## Ionisation energy and electron affinity for a set of films with (110) faces

The table lists 10 films with (110) faces with their ionisation energy and electron affinity. All values were calculated with PBEsol in Quantum ESPRESSO.

| crystal | crystal structure | film | ionisation energy (eV) | electron affinity (eV) |
|---|---|---|---|---|
| Mg4ZnO5(110) | I4/mmm | 8.5 Å | 4.872 | 2.3 |
| SnC(110) | zinc blende | 8.9 Å, H-capped | 4.508 | 2.8 |
| ScCoTe(110) | half-Heusler | 8.4 Å | 3.627 | 3.5 |
| In2BiP(110) | – | 8 Å, Bi at the surface | 3.610 | 3.5 |
| BeTe(110) | – | 12 Å, Te at the surface | 5.273 | 3.7 |
| BeSe(110) | zinc blende | 5.4 Å | 6.103 | 4.4 |
| BN(110) | zinc blende | 8.9 Å | 6.704 | 4.5 |
| GaCuSe2(110) | I-42d | 5.9 Å | 5.312 | 4.7 |
| GaIn2N3(110) | – | 11 Å, Ga at the surface | 5.577 | 5.2 |
| PbO2(110) | rutile | 10.6 Å | 7.293 | 7.2 |

The ionisation energy is highest for PbO2(110) (7.293 eV) and lowest for In2BiP(110) (3.610 eV). In most cases, a crystal with a larger electron affinity also has a higher ionisation energy. This is a tendency, not a law. Among the departures from this tendency is In2BiP(110). Its electron affinity of 3.5 eV exceeds the 2.3 eV of Mg4ZnO5(110), whereas its ionisation energy (3.610 eV) is lower than the 4.872 eV found for Mg4ZnO5(110).